## Point defects in crystals that contain aluminium: maximum shift of a host atom, defect formation energy and outward shift of the neighbours

The following table gathers calculated maximum shift of a host atom, defect formation energy and outward shift of the neighbours for 8 point defects in crystals that contain aluminium. The calculations were performed in SevenNet 0.13.0 at the SevenNet-l3i5 level.

| crystal | crystal structure | defect | max. shift of a host atom (Å) | defect formation energy (eV) | mean outward shift of neighbours (Å) |
|---|---|---|---|---|---|
| AlGa4As4P | R3m | P-on-As antisite (site 1 of 4), cell of 30 atoms | 0.085 | −0.254 | −0.1 |
| AlFe3 | Cu3Au type | Fe-on-Al antisite, cell of 32 atoms | 0.016 | 0.124 | 0.0 |
| Al2Ga5Sb7 | Imm2 | Ga vacancy (site 2 of 3), cell of 27 atoms | 0.292 | 1.248 | −0.3 |
| Al5GaAs6 | Pmm2 | As-on-Al antisite (site 3 of 3), cell of 24 atoms | 0.059 | 1.583 | 0.1 |
| YAlO3 | Imma | Al-on-Y antisite, cell of 40 atoms | 0.541 | 3.543 | −0.3 |
| Al4AsP3 | R3m | P vacancy (site 2 of 3), cell of 31 atoms | 0.276 | 4.154 | −0.1 |
| Al2SiO5 | Pnma | O vacancy (next to 1 Al and 1 Si), cell of 31 atoms | 0.293 | 5.779 | −0.3 |
| Mg2Al3InO8 | Cm | O vacancy (site 7 of 8), cell of 55 atoms | 0.127 | 6.943 | −0.1 |

There is a general tendency for the maximum shift of a host atom to be smaller in those crystals whose outward shift of the neighbours is larger. Compare the As-on-Al antisite in Al5GaAs6 with the Fe-on-Al antisite in AlFe3: the outward shift of the neighbours is larger for the As-on-Al antisite in Al5GaAs6 (0.1 Å, against 0.0 Å), whereas the maximum shift of a host atom is larger (0.059 Å, against 0.016 Å).

In what follows the defects carry no charge, and the pure elements serve as the reference for atoms added or removed.